Calculated band gaps for crystals that contain aluminium

We calculated the band gaps of 11 crystals that contain aluminium with HSE06, using VASP, and the results are collected in the table. Unlike the other columns, the mean atomic mass needs no calculation beyond the chemical formula.

```
crystal            structure  band gap (eV)  mean atomic mass (u)
Mg2Al3GaO8              R-3m           6.38                    23
YAlO3       cubic perovskite           4.41                    33
AlBiO3                  R-3c           3.61                    57
Al5InN6                 P3m1           2.71                    28
Al3As2P                I-4m2           2.13                    44
Al4GaAs3P2              Imm2           2.09                    46
AlCdAgTe3                 Cm           1.28                   105
Al2AsP                P2_1/m           1.06                    40
Al2Pt           antifluorite           0.00                    83
AlPt3             Cu3Au type           0.00                   153
Nb6AlPb                 Pm-3           0.00                    99
```

If we compare the mean atomic mass with the band gap, the one generally rises as the other falls, though not in every case. One exception is AlBiO3 compared with Al2AsP. Although the mean atomic mass of AlBiO3 is higher, at 57 u against 40 u, its band gap of 3.61 eV is larger than the 1.06 eV of Al2AsP. Likewise, when we compare AlCdAgTe3 with Al2Pt, AlCdAgTe3 has the higher mean atomic mass of the two, at 105 u versus 83 u, whereas its band gap, 1.28 eV, is larger than that of Al2Pt, which is 0.00 eV. Grouping by whether they contain oxygen, we find a mean band gap of 4.80 eV for the 3 that do and 1.16 eV for those that do not.